## Single layers: electron affinity, mean nearest-neighbour distance and minimum direct gap

The table lists 8 single layers with their electron affinity, mean nearest-neighbour distance and minimum direct gap. We calculate all values with vdW-DF-cx in SIESTA.

```
crystal	electron affinity (eV)	mean nearest-neighbour distance (Å)	minimum direct gap (eV)
MoO3	6.9	1.7785	2.4
ZrMo2O8	5.6	1.7968	3.2
HfS2	5.3	2.5416	2.0
PtSnS4	5.0	2.4428	1.7
MoS2	4.2	2.4111	1.8
As	3.8	2.5178	0.7
CdCl2	3.7	2.6492	4.2
CdI2	3.6	2.9966	2.7
```

The electron affinity and the mean nearest-neighbour distance tend to move in opposite directions. A larger electron affinity usually goes with a smaller mean nearest-neighbour distance. MoS2 has an electron affinity of 4.2 eV and a mean nearest-neighbour distance of 2.4111 Å. HfS2 has a larger electron affinity, 5.3 eV. Its mean nearest-neighbour distance, 2.5416 Å, is nonetheless larger. This pair goes against the trend.